The table lists the maximum shift of a host atom, outward shift of the neighbours and defect formation energy of 8 sulfur vacancies. All values were calculated with PET-OMAD-S+D3(BJ) in UPET 0.3.1.

\begin{tabular}{lrrrrr}
\hline
crystal & crystal structure & defect & max. shift of a host atom (Å) & mean outward shift of neighbours (Å) & defect formation energy (eV) \\
\hline
GeSnSeS3 & C2/m & S vacancy (next to 2 Ge and 1 Sn), cell of 23 atoms & 0.705 & 0.09 & 1.689 \\
Mo4Se3S5 & P3m1 & S vacancy (site 5 of 5), cell of 35 atoms & 0.102 & 0.03 & 3.481 \\
W3MoS8 & Imm2 & S vacancy (site 2 of 4), cell of 23 atoms & 0.039 & -0.02 & 3.682 \\
WS2 & – & S vacancy, sheet, cell of 35 atoms & 0.067 & -0.01 & 2.303 \\
W2Se3S & P3m1 & S vacancy, cell of 23 atoms & 0.041 & -0.04 & 3.982 \\
WMoSeS3 & P3m1 & S vacancy (site 2 of 3), cell of 23 atoms & 0.033 & -0.01 & 3.642 \\
W2Mo2Se5S3 & Pm & S vacancy (site 1 of 3), cell of 23 atoms & 0.070 & -0.03 & 3.855 \\
W2SeS3 & Pmn2\_1 & S vacancy (site 2 of 3), cell of 23 atoms & 0.051 & -0.02 & 3.745 \\
\hline
\end{tabular}

Defect formation energy and outward shift of the neighbours mostly run in opposite directions. A higher defect formation energy usually comes with a smaller outward shift of the neighbours. The S vacancy in Mo4Se3S5 and the S vacancy in WS2 go against this trend. The defect formation energy of the S vacancy in Mo4Se3S5 is higher (3.481 eV against 2.303 eV). Yet its outward shift of the neighbours is larger: 0.03 Å against -0.01 Å.

Neutral defects are assumed throughout. Energies refer to the pure elements as the source and sink of atoms.